**Point defects in crystals that contain silicon compared by outward shift of the neighbours and defect formation energy**

This table summarises the outward shift of the neighbours and defect formation energy of 6 point defects in crystals that contain silicon. The values are not measured but were calculated with PBE in ABINIT 10.8.3.

| crystal | crystal structure | defect | mean outward shift of neighbours (Å) | defect formation energy (eV) |
|---|---|---|---|---|
| Ta2Si | antifluorite | Si vacancy, cell of 23 atoms | −0.19 | 2.444 |
| Si3N4 | I-43d | N vacancy, cell of 27 atoms | −0.05 | 5.165 |
| ZrTaSi2 | R-3m | Si vacancy, cell of 27 atoms | 0.04 | 1.544 |
| SiC | P6_3mc | Si vacancy (site 3 of 3), cell of 47 atoms | 0.26 | 6.831 |
| SiC2 | P3m1 | Si-on-C antisite (site 3 of 4), −1.2% biaxial strain in the (0001) plane, cell of 24 atoms | 0.34 | 6.507 |
| ZnSiH6 | Imma | Zn vacancy, cell of 31 atoms | 0.14 | 2.719 |

The outward shift of the neighbours ranges from −0.19 Å for the Si vacancy in Ta2Si to 0.34 Å for the Si-on-C antisite in SiC2. Crystals with a larger outward shift of the neighbours tend, on the whole, to have a higher defect formation energy as well. The Si vacancy in ZrTaSi2 departs from this tendency. Its outward shift of the neighbours is larger than that of the Si vacancy in Ta2Si (0.04 Å against −0.19 Å), yet its defect formation energy is lower (1.544 eV against 2.444 eV).

The defects considered are neutral, and their energies refer to atoms exchanged with the pure elements.